The minimum optical phonon frequency and Debye temperature of crystals of space group Cm

This table holds calculated values, not measured ones: the minimum optical phonon frequency and Debye temperature of 19 crystals of space group Cm, obtained with PET-OMAD-S in UPET.

| crystal | min. optical phonon at Γ (cm⁻¹) | elastic Debye temperature (K) |
|---|---|---|
| In2IBr | 21.5 | 131.87 |
| In6SbAs5 | 39.6 | 224.95 |
| Si5Ge5Sn2 | 40.1 | 326.56 |
| Mg4IBr7 | 43.6 | 230.87 |
| Ga7Sb4As3 | 46.2 | 265.48 |
| Al3Ga3InAs7 | 46.3 | 311.69 |
| AlGa6Sb2As5 | 49.5 | 292.64 |
| Zn3CdS4 | 50.9 | 307.27 |
| AlGa5As6 | 51.5 | 312.23 |
| Ga4SbAsP2 | 53.0 | 324.53 |
| Al2GaIn3As3P3 | 53.2 | 307.68 |
| Al3In2Sb2P3 | 55.2 | 301.82 |
| TaNbSb2 | 75.8 | 303.30 |
| Y3Sc2Al3N8 | 87.3 | 680.91 |
| Y3Al3In2N8 | 87.4 | 563.78 |
| HfNb5C3N3 | 116.3 | 602.75 |
| TaWMo3 | 121.3 | 343.15 |
| VW2Si3 | 122.7 | 463.66 |
| Sc5AlN6 | 150.0 | 648.89 |

On the whole, the minimum optical phonon frequency is higher where the Debye temperature is higher, though not in every case. Compare Si5Ge5Sn2 with Al3In2Sb2P3. Although Si5Ge5Sn2 has the higher Debye temperature, 326.56 K against 301.82 K, its minimum optical phonon frequency of 40.1 cm⁻¹ is lower than that of Al3In2Sb2P3, 55.2 cm⁻¹. Of all the crystals here, Sc5AlN6 has the highest minimum optical phonon frequency (150.0 cm⁻¹), while In2IBr has the lowest (21.5 cm⁻¹).